The table lists the surface energy, mean nearest-neighbour distance and work function of 14 films with (11-20) faces, calculated with PBEsol in VASP 6.6.1.

| crystal | crystal structure | film | surface energy (J/m²) | mean nearest-neighbour distance (Å) | work function (eV) |
|---|---|---|---|---|---|
| ZrNbCN(11-20) | R3m | 8.0 Å | 3.063 | 2.120 | 3.271 |
| TaNbN2(11-20) | P-6m2 | 7.4 Å | 2.905 | 2.092 | 4.107 |
| Ti2N(11-20) | R-3m | 4.5 Å | 2.895 | 1.957 | 3.342 |
| HfTiN2(11-20) | P-6m2 | 6.1 Å | 2.886 | 2.031 | 3.824 |
| VCoNiSi3(11-20) | R3m | 7.6 Å | 2.255 | 2.275 | 4.715 |
| YScIn2N4(11-20) | R-3m | 5.0 Å | 2.205 | 2.211 | 3.837 |
| NiPd2IrSi2(11-20) | P3m1 | 5.9 Å | 1.959 | 2.347 | 4.893 |
| Co3Ge2(11-20) | P-6m2 | 3.9 Å | 1.615 | 2.365 | 4.852 |
| NbSi2B(11-20) | R3m | 6.2 Å | 1.466 | 2.110 | 3.951 |
| CoCuSn(11-20) | P6_3/mmc | 6.4 Å | 1.142 | 2.557 | 4.603 |
| Al4Ag3(11-20) | R3m | 7.3 Å | 1.074 | 2.690 | 4.239 |
| Al2GaSb3(11-20) | P3m1 | 6.5 Å | 0.631 | 2.659 | 4.813 |
| MnAsO3(11-20) | R3m | 8.2 Å | 0.618 | 1.844 | 5.257 |
| ZnPtAs2(11-20) | R3m | 6.0 Å | 0.479 | 2.413 | 4.893 |

The largest work function belongs to MnAsO3(11-20), at 5.257 eV. The smallest work function belongs to ZrNbCN(11-20), at 3.271 eV. On the whole, the work function and the surface energy move in opposite directions: where the work function is larger, the surface energy is mostly lower.

An exception can be seen in VCoNiSi3(11-20) and NbSi2B(11-20). With a work function of 4.715 eV against 3.951 eV, VCoNiSi3(11-20) has the larger work function, and still its surface energy is higher: 2.255 J/m² against 1.466 J/m² for NbSi2B(11-20). Although Co3Ge2(11-20) and ZnPtAs2(11-20) are nearly equal in work function, 4.852 eV against 4.893 eV, they differ clearly in surface energy, 1.615 J/m² against 0.479 J/m².